A survey of band gaps in crystals that contain oxygen

For 14 crystals that contain oxygen we collect here the band gaps, obtained from calculations with PBEsol+U in SIESTA. All structures were first relaxed with r2SCAN and then used as they were. Only the mean atomic mass is not a calculated quantity here. It is determined by the chemical formula.

```
crystal     structure  band gap (eV)  mean atomic mass (u)
CaSn2PbO6      P4/mmm           1.29                    58
Hf2N2O         I4/mmm           1.78                    80
Ti2SnPb3O9     P4/mmm           2.07                    65
BaSr2Ti3O9      P-3m1           2.12                    40
SrTiO3         I4/mcm           2.16                    37
ZrTiSn2O6         R3m           2.20                    47
BiVO4          I4_1/a           2.36                    54
CaCrO4       I4_1/amd           2.37                    26
TiSnPb2O6       Fm-3m           2.50                    68
CaZr2PbO6      P4/mmm           2.82                    53
CaNbVO6           P-1           2.89                    31
Sr3Zr2HfO9     P4/mmm           3.26                    51
ZrHf2GeO8          Cm           3.52                    54
HfO2             C2/m           4.81                    70
```

In this set, no crystal exceeds HfO2 in band gap (4.81 eV), and none falls below CaSn2PbO6 (1.29 eV). No clear connection between the band gap and the mean atomic mass emerges from these data. If we separate out the 4 crystals that contain hafnium, their mean band gap comes to 3.34 eV, while the rest average 2.28 eV.